Listed below are 15 point defects in crystals that contain aluminium with their maximum atomic spin moment, outward shift of the neighbours and maximum shift of a host atom. The values were calculated in VASP at the PBE level.

```
crystal     crystal structure                                                                defect  max. spin moment of an atom (μB)  mean outward shift of neighbours (Å)  max. shift of a host atom (Å)
AlFeBi2O6                  R3                             O vacancy (3-fold site), cell of 29 atoms                              3.78                                 0.198                           0.70
Li2VAlO4                 P2/m                                   Li-on-Al antisite, cell of 32 atoms                              1.37                                 0.144                           0.17
AlInO3                   C2/m                                          Al vacancy, cell of 29 atoms                              0.59                                 0.165                           0.33
AlIn3N4                    Pm                            In vacancy (site 2 of 3), cell of 31 atoms                              0.45                                 0.123                           0.25
Zn2Al3InO8                 Cm                            Al vacancy (site 1 of 3), cell of 27 atoms                              0.45                                 0.187                           0.42
LuAlO3                     Cm                            Lu vacancy (7-fold site), cell of 29 atoms                              0.36                                 0.214                           0.29
AlInCdO4                 Imma                                          In vacancy, cell of 27 atoms                              0.36                                 0.125                           0.19
AlGaO3                    R32                                          Al vacancy, cell of 39 atoms                              0.33                                 0.188                           0.24
Al3GaO6                   R-3                                          Ga vacancy, cell of 39 atoms                              0.28                                 0.122                           0.13
GaAlP2                   P3m1                                          Ga vacancy, cell of 35 atoms                              0.17                                -0.063                           0.10
Al2AsP                   P3m1                   Al vacancy (next to 1 As and 3 P), cell of 35 atoms                              0.15                                -0.042                           0.23
GaAlN2                   C222  N vacancy, −0.5% biaxial strain in the (110) plane, cell of 31 atoms                              0.11                                -0.045                           0.16
AlN                  wurtzite                                           N vacancy, cell of 35 atoms                              0.04                                -0.028                           0.03
Al4GaP5                   I-4                            P vacancy (next to 4 Al), cell of 29 atoms                              0.04                                -0.219                           0.27
Al5Co4Ni                 P4/m                            Al vacancy (8-fold site), cell of 29 atoms                              0.03                                -0.010                           0.04
```

The outward shift of the neighbours ranged from -0.219 Å for the P vacancy in Al4GaP5 to 0.214 Å for the Lu vacancy in LuAlO3. Crystals with a larger outward shift of the neighbours mostly had a larger maximum atomic spin moment as well. One counterexample was the Lu vacancy in LuAlO3, whose outward shift of the neighbours of 0.214 Å was larger than that of the Li-on-Al antisite in Li2VAlO4, at 0.144 Å. Its maximum atomic spin moment, 0.36 μB, was nevertheless smaller than the 1.37 μB found for the Li-on-Al antisite in Li2VAlO4. Another exception concerned the Al vacancy in Al5Co4Ni and the Ga vacancy in GaAlP2. Although the Al vacancy in Al5Co4Ni had the larger outward shift of the neighbours, at -0.010 Å against -0.063 Å, its maximum atomic spin moment was smaller, at 0.03 μB against 0.17 μB for the Ga vacancy in GaAlP2. Averaged over the 3 crystals that contain phosphorus, the outward shift of the neighbours was -0.108 Å. For the rest it was 0.115 Å.